Below are calculated values of the elastic constant C13, elastic constant C44 and mean nearest-neighbour distance for 13 crystals of three elements. The method is PET-OMat-S, and the program is UPET.

| crystal | structure | C13 (GPa) | C44 (GPa) | mean nearest-neighbour distance (Å) |
|---|---|---|---|---|
| ScAlSb2 | P3m1 | 35.35 | 5.13 | 2.738 |
| TiCdBi2 | R-3m | 41.15 | 13.75 | 3.005 |
| SrCaTe2 | P4/mmm | 13.83 | 16.13 | 3.286 |
| GaIn5Pt3 | I-4m2 | 73.63 | 22.67 | 2.758 |
| Co2Cu2Ag | R3m | 79.17 | 39.96 | 2.548 |
| MgVP2 | P6_3/mmc | 80.72 | 57.68 | 2.479 |
| AlCo5Si4 | P4/mmm | 180.98 | 91.51 | 2.390 |
| GaFe2Co | P4/mmm | 111.78 | 93.19 | 2.535 |
| Co3Pd3Pt2 | P4mm | 134.96 | 95.76 | 2.596 |
| GaInN2 | P-4m2 | 109.58 | 104.09 | 2.040 |
| FeNi6Pd | P4/mmm | 149.99 | 117.50 | 2.493 |
| Ga2Fe9Si | I4/mmm | 118.52 | 130.44 | 2.454 |
| V5C2N3 | R-3m | 190.28 | 175.83 | 2.059 |

Most crystals with a larger mean nearest-neighbour distance have a lower elastic constant C44. The rule is not strict. Compare Co3Pd3Pt2 with MgVP2. The mean nearest-neighbour distance is larger for Co3Pd3Pt2 (2.596 Å) than for MgVP2 (2.479 Å). Still, the elastic constant C44 of Co3Pd3Pt2 is higher, at 95.76 GPa against 57.68 GPa. FeNi6Pd is another exception. Its mean nearest-neighbour distance is larger than that of AlCo5Si4, at 2.493 Å against 2.390 Å. Yet its elastic constant C44 is higher, at 117.50 GPa against 91.51 GPa.